Computed defect formation energy, density of states near the Fermi level and outward shift of the neighbours across point defects in crystals that contain selenium

This table covers 11 point defects in crystals that contain selenium. It shows defect formation energy, density of states near the Fermi level and outward shift of the neighbours. Each value is a rev-vdW-DF2 result from VASP 6.6.1.

```
crystal    crystal structure                                                                         defect  defect formation energy (eV)  DOS within 0.4 eV of the Fermi level (states/eV per atom)  mean outward shift of neighbours (Å)
TiWSe2S2               P-6m2                                                   Ti vacancy, cell of 23 atoms                          4.39                                                        0.2                                  0.02
HfTiSe2S2                 Pm                     Se-on-S antisite (next to 2 Hf and 1 Ti), cell of 24 atoms                          0.56                                                        0.2                                  0.02
PtSeS                   P3m1                              Se-on-Pt antisite (next to 6 S), cell of 36 atoms                          1.93                                                        0.2                                  0.15
Pt2TeSeS2               P3m1                                            Se-on-Te antisite, cell of 24 atoms                         -0.16                                                        0.2                                 -0.03
PtSe2              CdI2 type  Pt-on-Se antisite, +2.4% biaxial strain in the (0001) plane, cell of 27 atoms                          2.19                                                        0.3                                 -0.04
ZrHfTeSe3               P3m1                                                   Hf vacancy, cell of 23 atoms                          4.66                                                        0.3                                  0.08
PtTeSe                  P3m1                                            Pt-on-Te antisite, cell of 27 atoms                          0.91                                                        0.3                                 -0.15
TaWSe4                 P-3m1                                                   Ta vacancy, cell of 35 atoms                          4.17                                                        0.4                                 -0.06
Nb2WMoSe8               Pmm2                                     Nb vacancy (site 1 of 2), cell of 23 atoms                          4.85                                                        0.5                                  0.04
NbWTe2Se2               P3m1                               W-on-Te antisite (next to 3 W), cell of 24 atoms                          4.30                                                        0.6                                 -0.21
VCrTe2Se2              P-6m2                                            Te-on-Cr antisite, cell of 24 atoms                          3.50                                                        0.7                                  0.21
```

Knowing the defect formation energy of a crystal here does not help predict its outward shift of the neighbours. Of all the crystals here, the Te-on-Cr antisite in VCrTe2Se2 has the largest outward shift of the neighbours. Its value is 0.21 Å. The smallest outward shift of the neighbours is that of the W-on-Te antisite in NbWTe2Se2, -0.21 Å. All defects here are neutral. Energies refer to atoms exchanged with the pure elements.